This page collects the calculated density and lattice parameter a of 20 crystals of space group P3m1 that contain selenium, obtained with LDA in CP2K. Mean atomic mass is fixed by the formula and is not a result of the calculations.

| crystal | density (g/cm³) | a (Å) | mean atomic mass (u) |
|---|---|---|---|
| TiMoSe2S2 | 5.4 | 3.26 | 61.0 |
| Mo2Sn2SeS7 | 5.3 | 3.34 | 61.1 |
| MoTeSe | 7.6 | 3.39 | 100.8 |
| Ge2SeS3 | 4.6 | 3.42 | 53.4 |
| Ge3Se4S2 | 5.4 | 3.50 | 66.4 |
| Ti2Sn2SeS7 | 4.4 | 3.50 | 53.0 |
| TiSn2Se4S2 | 5.5 | 3.64 | 73.9 |
| Zr2Se3S | 5.4 | 3.67 | 75.2 |
| ZrSnSe4 | 5.9 | 3.75 | 87.6 |
| Al6In2Te2Se3S3 | 4.0 | 3.80 | 61.2 |
| Zr2Te3Se | 6.4 | 3.80 | 107.4 |
| Ga3In5Se8 | 5.6 | 3.88 | 88.4 |
| Cd4SeS3 | 5.2 | 4.14 | 78.1 |
| Bi5SbSe6 | 8.1 | 4.17 | 136.7 |
| HgCdSe2 | 7.0 | 4.28 | 117.7 |
| Bi2Sb4Te5Se | 7.3 | 4.29 | 135.2 |
| Bi3Te2Se | 8.5 | 4.34 | 160.2 |
| Hg2TeSe | 8.1 | 4.44 | 151.9 |
| MgHg2Te2Se | 6.7 | 4.48 | 126.6 |
| Hg3Te2Se | 8.1 | 4.49 | 156.0 |

The lattice parameter a ranges from 3.26 Å for TiMoSe2S2 to 4.49 Å for Hg3Te2Se. In most cases, a crystal with a higher mean atomic mass also has a larger lattice parameter a.

One exception is MoTeSe compared with Al6In2Te2Se3S3: a higher mean atomic mass (100.8 u against 61.2 u), but a smaller lattice parameter a (3.39 Å against 3.80 Å). Mean lattice parameter a: 4.42 Å for the 4 crystals that contain mercury, 3.74 Å for the others. Calculations like these leave open whether all the crystals can be made. Some of them exist only on paper.